### Band gap and lattice thermal conductivity at 300 K of crystals of space group Amm2 that contain phosphorus

For 7 crystals of space group Amm2 that contain phosphorus, band gap and lattice thermal conductivity at 300 K were calculated with PBEsol using the unnamed plane-wave code. The results are given below.

```
crystal,band gap (eV),lattice thermal conductivity at 300 K (W/(m K))
AlGa3P4,1.443,49
Al3InP4,1.271,31
Al2In2AsP3,1.283,23
Al2Ga2SbP3,0.164,22
Al2In2As3P,0.828,17
Al2In2SbP3,0.548,17
Al2In2BiP3,0.000,9
```

The largest band gap in the table belongs to AlGa3P4 (1.443 eV), the smallest to Al2In2BiP3 (0.000 eV). In general, where the band gap is larger, the lattice thermal conductivity at 300 K is higher too.

The tendency does not hold for Al2In2As3P compared with Al2Ga2SbP3. Although the band gap of Al2In2As3P is larger (0.828 eV against 0.164 eV), its lattice thermal conductivity at 300 K, 17 W/(m K), is lower than the 22 W/(m K) of Al2Ga2SbP3. The band gap falls step by step along Al2In2AsP3 1.283 eV, Al2In2SbP3 0.548 eV, Al2In2BiP3 0.000 eV, where only one element changes, each time to the element below it in the same group.